## Lattice parameter c and maximum zone-centre phonon frequency without LO shift of crystals of space group P4mm

Each row of the table is one of 7 crystals of space group P4mm. The columns give the lattice parameter c and maximum zone-centre phonon frequency without LO shift from r2SCAN calculations. GPAW was used for all of them.

| crystal | c (Å) | max. phonon at Γ, no LO shift (cm⁻¹) |
|---|---|---|
| KNaAl2Ge2 | 8.03 | 337.91 |
| K2Ag2TeSe | 7.81 | 140.57 |
| LiBiSe2 | 5.98 | 202.03 |
| NaSr2SiI | 5.74 | 275.95 |
| TiAlIrRu | 6.01 | 413.06 |
| CsNaHI | 7.74 | 774.34 |
| KNaHI | 7.08 | 767.07 |

The range of the maximum zone-centre phonon frequency without LO shift runs from 140.57 cm⁻¹ for K2Ag2TeSe to 774.34 cm⁻¹ for CsNaHI. There is no clear tendency linking the lattice parameter c to the maximum zone-centre phonon frequency without LO shift here. For K2Ag2TeSe and CsNaHI, the lattice parameter c nearly matches, at 7.81 Å and 7.74 Å. The maximum zone-centre phonon frequency without LO shift clearly does not, at 140.57 cm⁻¹ and 774.34 cm⁻¹. Among the crystals that contain iodine, 3 in all, the mean maximum zone-centre phonon frequency without LO shift is 605.79 cm⁻¹. Among the remaining ones it is 273.39 cm⁻¹.